**Crystals that contain strontium: calculated net spin moments per atom**

This entry collects net spin moments per atom for 6 crystals that contain strontium. The values come from revPBE calculations carried out in SIESTA. The crystal structures were relaxed beforehand with PBEsol. The mean atomic mass is not a calculated result but follows directly from the formula.

| crystal | structure | net moment per atom (μB) | mean atomic mass (u) |
|---|---|---|---|
| SrVBi2 | I4/mmm | 0.7 | 139.13 |
| Ba3Sr3Mn2N6 | P-6 | 0.1 | 62.05 |
| SrCaRh3O8 | R3m | 0.1 | 43.42 |
| SrFe2O3 | Cmmm | 1.0 | 41.22 |
| SrCaVO4 | I4mm | 0.1 | 34.66 |
| SrTi3O6 | R32 | 0.2 | 32.72 |

In this table there is no clear relation between the net spin moment per atom and the mean atomic mass.